# Numerical results for crystals of space group P-43m that contain antimony: lattice parameter a and estimated Vickers hardness

This table contains 10 crystals of space group P-43m that contain antimony. For each, the lattice parameter a and estimated Vickers hardness were calculated with PET-MAD-S 1.6 in UPET 0.3.1.

| crystal | a (Å) | estimated Vickers hardness (GPa) |
|---|---|---|
| InB3Sb4 | 5.597 | 6.77 |
| Ga4SbAs3 | 5.793 | 5.76 |
| Al3GaSb4 | 6.174 | 3.99 |
| In4SbAs3 | 6.212 | 3.41 |
| In4SbP3 | 6.061 | 4.02 |
| Al4SbAs3 | 5.810 | 5.54 |
| GaIn3Sb4 | 6.442 | 3.27 |
| Ga3InSb4 | 6.245 | 3.88 |
| B4SbAs3 | 4.909 | 16.35 |
| Ga4Sb3P | 5.965 | 4.89 |

Of all entries, GaIn3Sb4 has the largest lattice parameter a (6.442 Å) and B4SbAs3 the smallest lattice parameter a (4.909 Å). Across the table, the lattice parameter a mostly decreases as the estimated Vickers hardness increases. Compared with In4SbAs3, Ga3InSb4 has a higher estimated Vickers hardness (3.88 GPa against 3.41 GPa) but a lattice parameter a that is larger (6.245 Å against 6.212 Å). This pair runs against the tendency. For the 5 crystals that contain gallium, the mean lattice parameter a is 6.124 Å. The remaining entries average 5.718 Å. Along B4SbAs3 4.909 Å, Al4SbAs3 5.810 Å, Ga4SbAs3 5.793 Å, In4SbAs3 6.212 Å, where only one element changes down its group, the lattice parameter a shows no steady trend.